### A computational survey of effective electron mass, band gap and effective hole mass in crystals that contain chlorine

This table lists 6 crystals that contain chlorine together with their effective electron mass, band gap and effective hole mass, each computed with PBE as implemented in FLEUR.

| crystal | structure | electron mass (mₑ) | band gap (eV) | hole mass (mₑ) |
|---|---|---|---|---|
| Cs2InBiBr4Cl2 | I4/mmm | 0.19 | 0.949 | 0.114 |
| RbCdCl3 | cubic perovskite | 0.25 | 1.764 | 0.633 |
| Ag3AuCl4 | P-43m | 0.25 | 0.731 | 0.747 |
| Na2YAuCl6 | Fm-3m | 0.39 | 1.856 | 0.828 |
| BaCl2 | fluorite | 0.40 | 5.511 | 1.265 |
| Na3ClO | Pm-3m | 0.36 | 2.059 | 1.622 |

Of the crystals considered, BaCl2 has the largest band gap, at 5.511 eV, whereas Ag3AuCl4 has the smallest, at 0.731 eV. On the whole, the data show a positive tendency, with a larger band gap mostly found alongside a larger effective electron mass. Ag3AuCl4 and Cs2InBiBr4Cl2 run counter to this tendency. The effective electron mass of Ag3AuCl4 (0.25 mₑ) exceeds that of Cs2InBiBr4Cl2 (0.19 mₑ), whereas the band gap of Ag3AuCl4 (0.731 eV) is smaller than that of Cs2InBiBr4Cl2 (0.949 eV).